# Computed shear modulus and elastic constant C11 for crystals that contain tin

For 18 crystals that contain tin, the table gives the shear modulus and elastic constant C11 as PBEsol calculations in GPAW yield them. The mean atomic mass does not come from the calculations but follows directly from the formula.

| crystal | shear modulus (GPa) | C11 (GPa) | mean atomic mass (u) |
|---|---|---|---|
| CoSn (CsCl type) | 16.38 | 150.3 | 88.82 |
| LuCdSn (half-Heusler) | 9.52 | 71.5 | 135.36 |
| SrHf2SnO6 (P4/mmm) | 94.15 | 385.1 | 65.93 |
| MgHfZnSnO6 (R3) | 84.15 | 304.4 | 48.29 |
| CuAgSn (I4/mmm) | 19.46 | 122.9 | 96.71 |
| CdSnAs2 (I-42d) | 24.19 | 76.6 | 95.24 |
| SnO (rock salt) | 22.95 | 162.8 | 67.35 |
| MgSn3S4 (Pm-3m) | 32.58 | 150.8 | 63.58 |
| Tl4SnS4 (P-43m) | 3.89 | 40.0 | 118.27 |
| GeSnO3 (cubic perovskite) | 78.05 | 321.4 | 47.87 |
| CsSnI3 (cubic perovskite) | 8.37 | 45.1 | 126.46 |
| Rb2SnCl6 (Fm-3m) | 7.28 | 20.6 | 55.82 |
| SiSnC2 (R3m) | 117.02 | 342.3 | 42.70 |
| Sn2SeO3 (R-3m) | 43.53 | 129.3 | 60.73 |
| Si7SnC8 (F-43m) | 161.94 | 355.9 | 25.71 |
| GeSnTeSe (R3m) | 30.26 | 97.0 | 99.48 |
| Si2Sn (I-4m2) | 43.49 | 135.5 | 58.29 |
| Zn3Sn (Cu3Au type) | 8.49 | 100.7 | 78.71 |

Rb2SnCl6 has the lowest elastic constant C11 of the set and SrHf2SnO6 the highest, with 20.6 GPa and 385.1 GPa. Crystals with a higher shear modulus tend to have a higher elastic constant C11 as well.

Compare Sn2SeO3 with SnO: the shear modulus of Sn2SeO3, 43.53 GPa, exceeds that of SnO, 22.95 GPa, yet the elastic constant C11 of Sn2SeO3, 129.3 GPa, is lower than the 162.8 GPa of SnO. We also find the reverse behaviour for GeSnTeSe and CoSn: the shear modulus of GeSnTeSe (30.26 GPa) is higher than that of CoSn (16.38 GPa), but the elastic constant C11 of GeSnTeSe (97.0 GPa) is lower than that of CoSn (150.3 GPa). The 3 crystals that contain silicon have a mean elastic constant C11 of 277.9 GPa, the others one of 145.2 GPa.